The values in this table come from r2SCAN calculations in VASP and cover the net spin moment per atom and band gap on the k-point mesh of 9 crystals of space group P-6. The crystal structures come from a prior relaxation with PBE+U. Gaps under 0.1 eV are given as zero. The formula alone fixes the mean atomic mass, so this column is not a calculated result.

| crystal | mean atomic mass (u) | net moment per atom (μB) | gap on the k-point mesh (eV) |
|---|---|---|---|
| BaCr6Cd2O12 | 41.2 | 0.86 | 1.2 |
| Ba2Mn5Ge3O18 | 37.7 | 0.54 | 0.5 |
| BaSr2Ni6O12 | 40.8 | 0.29 | 0.0 |
| SrInCoO4 | 46.5 | 0.19 | 0.8 |
| BaCrInO4 | 52.6 | 0.14 | 2.0 |
| BaCa2V6O12 | 34.1 | 0.00 | 0.6 |
| SrCa2Fe6O12 | 33.1 | 0.00 | 1.1 |
| BaCa2Co6O12 | 36.3 | 0.00 | 0.7 |
| BaCa2Fe6O12 | 35.5 | 0.00 | 1.1 |

Where the mean atomic mass is higher, the net spin moment per atom is mostly larger too. Counter to this tendency, the net spin moment per atom of BaCrInO4 (0.14 μB) is smaller than that of Ba2Mn5Ge3O18 (0.54 μB), even though the mean atomic mass of BaCrInO4 is higher (52.6 u vs 37.7 u).